We have now calculated the band gaps for 8 crystals of three elements, using PBEsol in GPAW, and the results are collected in the table. The crystal structures were relaxed beforehand with PBE+D3(BJ). The mean atomic mass is given by the formula of each crystal and is not an output of the calculations.

| crystal | mean atomic mass (u) | band gap (eV) |
|---|---|---|
| WSeS (P3m1) | 98.3 | 0.4 |
| TaMoSe4 (Cm) | 98.8 | 0.0 |
| Hf5Se8S2 (P-3m1) | 105.9 | 0.2 |
| Hf3Se2S4 (Cm) | 91.3 | 0.6 |
| YIO (P4/nmm) | 77.3 | 3.3 |
| WTeS (P6_3mc) | 114.5 | 0.5 |
| ZrTiS4 (P3m1) | 44.6 | 0.2 |
| VCrS4 (P-6m2) | 38.5 | 0.0 |

Across these crystals, the mean atomic mass does not follow the band gap in any obvious direction.